### Crystals that contain aluminium: calculated effective hole mass and formation energy

For 11 crystals that contain aluminium, the effective hole mass and formation energy were calculated with PBE using VASP and are given below. Only the chemical formula is needed for the mean atomic mass, so it is not a result of the calculations.

```
crystal,structure,hole mass (mₑ),mean atomic mass (u),formation energy (eV/atom)
Y2ScAlO6,Fm-3m,0.8,34.6,-3.16
LaAl2BiO6,P4/nbm,1.0,49.8,-2.68
Al5GaInAs6P,Cm,0.2,57.1,-0.44
Sc3Al4GaN8,R-3m,0.4,26.5,-1.26
Al4Sb2AsP,Fmm2,0.4,57.2,-0.33
Y2AlInN4,I-4m2,0.8,47.0,-0.92
Sc3AlO6,Cm,2.5,25.8,-3.30
AlBiO3,I4/mcm,1.5,56.8,-2.05
ScAl2Ga3N6,P3m1,0.7,32.7,-0.93
Sc5AlN6,P31m,0.4,28.0,-1.68
Al5Sb2As3,Imm2,0.3,60.3,-0.34
```

In general, the formation energy is lower where the effective hole mass is larger. Y2AlInN4 and Sc5AlN6 run against this tendency. The effective hole mass is 0.8 mₑ for Y2AlInN4 and 0.4 mₑ for Sc5AlN6, but the formation energy of Y2AlInN4, −0.92 eV/atom, is higher than that of Sc5AlN6, −1.68 eV/atom.

Al5GaInAs6P and Al4Sb2AsP form another exception. Although Al4Sb2AsP has the larger effective hole mass of the two, at 0.4 mₑ compared with 0.2 mₑ, its formation energy of −0.33 eV/atom is higher than the −0.44 eV/atom of Al5GaInAs6P. A mean formation energy of −2.80 eV/atom is found for the 4 crystals that contain oxygen, against −0.84 eV/atom for the remaining ones. In this set, Sc3AlO6 has the lowest formation energy, −3.30 eV/atom, and Al4Sb2AsP the highest, −0.33 eV/atom.